### Computed net spin moments per atom for a set of crystals of space group P4/mmm

The net spin moments per atom given here for 14 crystals of space group P4/mmm were obtained by calculation, with PBEsol as the method and SIESTA as the code. While the other values are calculated, the mean atomic mass is simply obtained from the chemical formula.

| crystal | mean atomic mass (u) | net moment per atom (μB) |
|---|---|---|
| TlCoF3 | 64.06 | 0.00 |
| Mn2ZnCu | 59.70 | 0.00 |
| LiNiO2 | 24.41 | 0.05 |
| Ba2TaRuO6 | 65.27 | 0.08 |
| VPb2BiO6 | 77.03 | 0.10 |
| La3Al2FeO9 | 44.70 | 0.16 |
| BaSrRu2O6 | 52.31 | 0.34 |
| Ba2NbFeO6 | 51.94 | 0.41 |
| Cs2FeAgCl6 | 64.22 | 0.45 |
| Mn3Al6CoCu2 | 42.73 | 0.52 |
| Ba2MnFeO6 | 48.14 | 0.67 |
| GaCo4Ni3 | 60.19 | 0.96 |
| Fe5Co2Ni3 | 57.32 | 1.76 |
| GaFe3Co4 | 59.12 | 1.77 |

A similar mean atomic mass, 59.70 u for Mn2ZnCu and 59.12 u for GaFe3Co4, does not lead to a similar net spin moment per atom here: the values are 0.00 μB and 1.77 μB. Sorting the table by mean atomic mass does not bring the net spin moment per atom into any recognisable order. For the 5 entries that contain cobalt, the net spin moment per atom averages 1.00 μB, compared with 0.25 μB for all other entries.

Some of these crystals exist only on paper, and calculations like these cannot show whether all of them can be made.